# Summary of mean nearest-neighbour distance and formation energy for crystals of space group R3m

The mean nearest-neighbour distance and formation energy of 10 crystals of space group R3m were calculated with UPET at the PET-OMat-S level and are collected in the table.

```
crystal     mean nearest-neighbour distance (Å)  formation energy (eV/atom)
In2GeI3Cl3                               2.6834                      -0.689
Li5AlAgSn                                2.7565                      -0.265
AlAuTe2                                  2.6684                      -0.229
ZrHfCN                                   2.3000                      -1.447
Zn5Hg2TeS6                               2.4185                      -0.522
Mg2Cd5S7                                 2.5242                      -0.864
Mn3CoN                                   1.7896                       0.086
Cd5SeS4                                  2.5805                      -0.639
Al3B2N5                                  1.6973                      -1.044
GaIn3N4                                  2.0990                      -0.048
```

We see no obvious link between mean nearest-neighbour distance and formation energy in this set. Of these crystals, Li5AlAgSn has the largest mean nearest-neighbour distance, at 2.7565 Å, whilst Al3B2N5 has the smallest mean nearest-neighbour distance, at 1.6973 Å.